Here we collect the change in volume per atom and distance to the site's neighbours of 6 phosphorus-doped crystals. The values come from calculations with PBEsol, run in Quantum ESPRESSO.

| crystal | crystal structure | defect | change in volume (%) | mean distance to neighbours (Å) |
|---|---|---|---|---|
| RhTe2 | Pa-3 | P-doped, cell of 24 atoms | -2.23 | 2.492 |
| Cd2TeSe | R3m | P-doped, −2.4% biaxial strain in the (0001) plane, cell of 28 atoms | -1.19 | 2.475 |
| ZrO2 | P4_2/nmc | P-doped, cell of 24 atoms | 7.02 | 2.417 |
| CdSe | wurtzite | P-doped, cell of 36 atoms | -0.81 | 2.484 |
| Si | diamond | P-doped, cell of 54 atoms | -0.49 | 2.349 |
| ZnS | P6_3mc | P-doped, cell of 32 atoms | 0.18 | 2.301 |

Of all crystals here, P-doped RhTe2 has the largest distance to the site's neighbours, with 2.492 Å. At the other end is P-doped ZnS, with 2.301 Å. Crystals with a larger change in volume per atom mostly have a smaller distance to the site's neighbours. P-doped ZrO2 and P-doped Si go against this trend. P-doped ZrO2 has the larger change in volume per atom of the two, 7.02 % against -0.49 %. Yet its distance to the site's neighbours is larger: 2.417 Å against 2.349 Å.